### Films with (001) faces: calculated ionisation energy, surface energy, electron affinity and mean nearest-neighbour distance

For 10 films with (001) faces, the table shows the ionisation energy, surface energy, electron affinity and mean nearest-neighbour distance. These were obtained from PBE calculations in VASP 6.6.1.

```
crystal      crystal structure    film  ionisation energy (eV)  surface energy (J/m²)  electron affinity (eV)  mean nearest-neighbour distance (Å)
TlI(001)             rock salt   7.1 Å                    5.39                    0.1                    2.61                               3.3274
CdSb4(001)              P2_1/c  13.6 Å                    4.66                    0.3                    4.62                               2.8511
NaMgAs(001)             P4/nmm  14.4 Å                    3.00                    0.3                    2.02                               2.8486
LiCl(001)            rock salt   7.7 Å                    7.05                    0.1                    1.29                               2.5127
NaBiO2(001)               C2/c   7.2 Å                    4.37                    0.3                    3.02                               2.2169
GaN(001)             rock salt  12.8 Å                    4.69                    0.8                    4.62                               2.1181
ZrTiO4(001)               P2/c   7.7 Å                    6.20                    0.9                    3.75                               1.9331
MgTiO3(001)               C2/m  11.8 Å                    7.98                    0.7                    5.56                               1.9133
GeO2(001)               rutile   5.8 Å                    8.07                    0.9                    5.83                               1.8193
SiO2(001)             P4_2/mnm   4.0 Å                    7.01                    2.8                    5.08                               1.6667
```

At the top of the range in mean nearest-neighbour distance stands TlI(001), with 3.3274 Å. At the bottom stands SiO2(001), with 1.6667 Å. Most crystals with a larger mean nearest-neighbour distance have a lower surface energy. The rule is not strict. The tendency fails for CdSb4(001) and LiCl(001). Of the two, CdSb4(001) has the larger mean nearest-neighbour distance, with 2.8511 Å against 2.5127 Å. But the surface energy of CdSb4(001) is higher: 0.3 J/m² against 0.1 J/m².